The table below lists the maximum atomic spin moment and density of states near the Fermi level of 10 iron-doped crystals, calculated with PBE in Quantum ESPRESSO.

| crystal | crystal structure | defect | max. spin moment of an atom (μB) | DOS within 0.4 eV of the Fermi level (states/eV per atom) |
|---|---|---|---|---|
| AlGaAsN | R3m | Fe-doped, cell of 28 atoms | 1.3 | 0.186 |
| PtRhO4 | Cmmm | Fe-doped, cell of 24 atoms | 1.3 | 0.565 |
| RuMo | WC type | Fe-doped, cell of 36 atoms | 1.6 | 0.961 |
| TaCo2 | cubic Laves | Fe-doped, cell of 24 atoms | 1.7 | 1.405 |
| TaRu3 | Cu3Au type | Fe-doped, cell of 32 atoms | 2.1 | 1.111 |
| MnCoSb4 | P2/m | Fe-doped, cell of 24 atoms | 2.4 | 0.558 |
| Zn2NiPd | Pmmm | Fe-doped, cell of 32 atoms | 2.4 | 0.402 |
| Ti4AlCdC2 | P-6m2 | Fe-doped, cell of 32 atoms | 2.8 | 0.668 |
| ZrTiN2 | R-3m | Fe-doped, cell of 28 atoms | 3.0 | 0.389 |
| MnNi3 | Cu3Au type | Fe-doped, cell of 32 atoms | 3.3 | 0.948 |

The density of states near the Fermi level does not follow the maximum atomic spin moment in any obvious pattern here.